The table below lists band gaps for 9 crystals that contain chlorine, calculated with PBEsol0 in VASP. The structures used were those relaxed previously with PBE, a separate method. The mean atomic mass requires no calculation of the kind described here. It is fixed by the formula.

| crystal | structure | band gap (eV) | mean atomic mass (u) |
|---|---|---|---|
| KLiICl | R3m | 5.25 | 52.10 |
| KNaLi2I2Cl2 | R3m | 5.00 | 50.08 |
| GePbCl4 | R-3m | 4.55 | 70.27 |
| LaCuNCl | R3m | 3.95 | 62.98 |
| LaCuPCl | R3m | 3.50 | 67.22 |
| NaCuCl2 | P3m1 | 3.45 | 39.36 |
| LaCuAsCl | R3m | 3.39 | 78.21 |
| LaCuSbCl | R3m | 2.89 | 89.92 |
| Hf4As2BrClO4 | P1 | 2.54 | 86.93 |

The data indicate that a lower mean atomic mass is usually found alongside a larger band gap. GePbCl4 and NaCuCl2 do not follow the tendency. The band gap is 4.55 eV for GePbCl4 and 3.45 eV for NaCuCl2, so larger for GePbCl4, while the mean atomic mass of GePbCl4 (70.27 u) is higher than that of NaCuCl2 (39.36 u). Of the crystals listed, 5 contain copper. Their mean band gap is 3.44 eV, while that of the others is 4.33 eV.